For 10 crystals of three elements, the formation energy, mean nearest-neighbour distance and density were calculated with SevenNet-l3i5, using SevenNet 0.13.0. The results are given in the table below.

```
crystal    structure  formation energy (eV/atom)  mean nearest-neighbour distance (Å)  density (g/cm³)
PdIrGe         P-62m                     -0.3187                               2.5309           13.315
Nb6InPt         Pm-3                     -0.1901                               2.6677            9.889
SnPbO3          Amm2                     -1.3708                               2.1305            8.639
TaInO4          P2/c                     -2.3533                               1.9821            7.943
Zr2CN           Fmmm                     -1.3452                               2.3235            6.776
Ag3AsO4        P-43n                     -0.6242                               1.9913            6.303
Al8Co3Ni5       Pmmm                     -0.6653                               2.4792            5.956
In4Sb3As        P3m1                     -0.1356                               2.7973            5.373
Sr2PdS3         Immm                     -1.4675                               2.5846            4.244
Na6ZnSn2        C2/m                     -0.1855                               3.0070            2.799
```

The mean nearest-neighbour distance is largest for Na6ZnSn2, at 3.0070 Å, and smallest for TaInO4, at 1.9821 Å. On the whole, a larger mean nearest-neighbour distance goes together with a higher formation energy in this table.

An exception is found in Sr2PdS3 and Ag3AsO4: although the mean nearest-neighbour distance of Sr2PdS3 is larger (2.5846 Å against 1.9913 Å), its formation energy is lower than that of Ag3AsO4 (-1.4675 eV/atom against -0.6242 eV/atom). Although the mean nearest-neighbour distance of TaInO4 (1.9821 Å) is close to that of Ag3AsO4 (1.9913 Å), their formation energy differs clearly: -2.3533 eV/atom against -0.6242 eV/atom.